Below are the mean nearest-neighbour distance and formation energy for 12 crystals of space group P4/mmm. I computed every value with SevenNet-l3i5 in SevenNet 0.13.0.

| crystal | mean nearest-neighbour distance (Å) | formation energy (eV/atom) |
|---|---|---|
| Sr3HfTi2O9 | 2.145 | -3.20 |
| Ba2AlSbO6 | 2.158 | -2.38 |
| BaTi2PbO6 | 2.159 | -2.68 |
| CsInSn2O6 | 2.211 | -1.28 |
| RbKZn2F6 | 2.243 | -2.59 |
| Ba2NbBiO6 | 2.283 | -2.30 |
| ZnCdSn2O4 | 2.413 | -0.90 |
| InCu6Sn | 2.726 | 0.02 |
| Cs2CuPBr6 | 2.839 | -0.95 |
| Cs2AuPBr6 | 2.866 | -0.92 |
| Cs2AgPBr6 | 2.876 | -0.98 |
| Pb4Se3S | 3.051 | -0.56 |

I see a tendency for the mean nearest-neighbour distance to be larger where the formation energy is higher. Compare ZnCdSn2O4 and Cs2AgPBr6. The formation energy of ZnCdSn2O4 is higher (-0.90 eV/atom against -0.98 eV/atom), and still its mean nearest-neighbour distance is smaller (2.413 Å against 2.876 Å). In Cs2CuPBr6 -0.95 eV/atom, Cs2AgPBr6 -0.98 eV/atom, Cs2AuPBr6 -0.92 eV/atom, where only one element changes down a group, the formation energy does not move in one direction.